## Crystals of space group I4mm that contain nitrogen: calculated density, shear modulus and minimum optical phonon frequency

Below we give the density, shear modulus and minimum optical phonon frequency for 12 crystals of space group I4mm that contain nitrogen, as calculated with PET-OMat-S in UPET.

```
crystal,density (g/cm³),shear modulus (GPa),min. optical phonon at Γ (cm⁻¹)
ScAlGaN3,5.060,141.7,98.56
ZrTi2CN2,5.822,158.9,187.56
Ti2NbC2N,5.979,166.2,191.81
Ti2NbCN2,6.108,161.0,172.63
YSc2In2N5,6.183,104.0,89.38
Ti2Nb2VN5,6.592,98.2,53.05
TiNb2CN2,7.016,152.3,145.71
Zr2NbCN2,7.248,144.9,155.21
HfTi2C2N,7.949,175.1,177.02
Zr3Hf2CN4,9.562,144.3,98.09
Ta3Nb4N7,10.942,107.2,42.05
Hf2NbCN2,11.550,148.5,122.27
```

The shear modulus and the minimum optical phonon frequency follow a common trend: where the shear modulus is higher, the minimum optical phonon frequency is usually higher too. Ti2NbCN2 and ZrTi2CN2 illustrate a departure: the shear modulus is 161.0 GPa for Ti2NbCN2 and 158.9 GPa for ZrTi2CN2, but the minimum optical phonon frequency of Ti2NbCN2 (172.63 cm⁻¹) is lower than that of ZrTi2CN2 (187.56 cm⁻¹).